Calculations with LDA (VWN), carried out in FLEUR MaX-R8.1, gave the effective electron mass and band gap of 8 crystals with the rock-salt structure shown in the table. The geometries used here were taken from earlier relaxations with PBEsol.

| crystal | electron mass (mₑ) | band gap (eV) |
|---|---|---|
| LiF | 0.909 | 8.99 |
| KF | 0.529 | 5.90 |
| SrO | 0.500 | 3.15 |
| RbF | 0.456 | 5.40 |
| SrS | 0.396 | 2.23 |
| CsF | 0.393 | 5.20 |
| SrTe | 0.337 | 1.55 |
| MgS | 0.337 | 2.59 |

On the whole, the effective electron mass and the band gap rose together: crystals whose effective electron mass was larger mostly also had a larger band gap. Compared with RbF, SrO had a larger effective electron mass (0.500 mₑ against 0.456 mₑ) but a smaller band gap (3.15 eV against 5.40 eV), contrary to the trend.

Moving down the group gave a continuous decrease in the effective electron mass (KF 0.529 mₑ, RbF 0.456 mₑ, CsF 0.393 mₑ). Averaged over the 4 crystals that contain fluorine, the effective electron mass was 0.572 mₑ, whereas the average over the rest was 0.393 mₑ.